# Band gap and formation energy across crystals that contain aluminium

This brief covers 8 crystals that contain aluminium. For each, it gives band gap and formation energy. The values come from r2SCAN+rVV10 calculations run in VASP.

```
crystal,structure,band gap (eV),formation energy (eV/atom)
GaAlAs2,P4/mmm,0.00,-0.157
SrLaAlO4,I4mm,3.48,-3.571
BaLaAlO4,I4mm,3.09,-3.470
AlPt7,Fm-3m,0.00,-0.352
AlIr7,Fm-3m,0.00,-0.245
VAlOs2,Heusler,0.00,-0.593
ScAlInN3,P3m1,2.09,-1.177
YAl3N4,Pmmm,2.08,-1.398
```

Sorting by formation energy roughly reverses the order by band gap. The crystals with a higher formation energy mostly show a smaller band gap. Compare ScAlInN3 with YAl3N4. The formation energy of ScAlInN3 is higher, at −1.177 eV/atom against −1.398 eV/atom. The band gap of ScAlInN3 is larger, at 2.09 eV against 2.08 eV. This breaks the trend.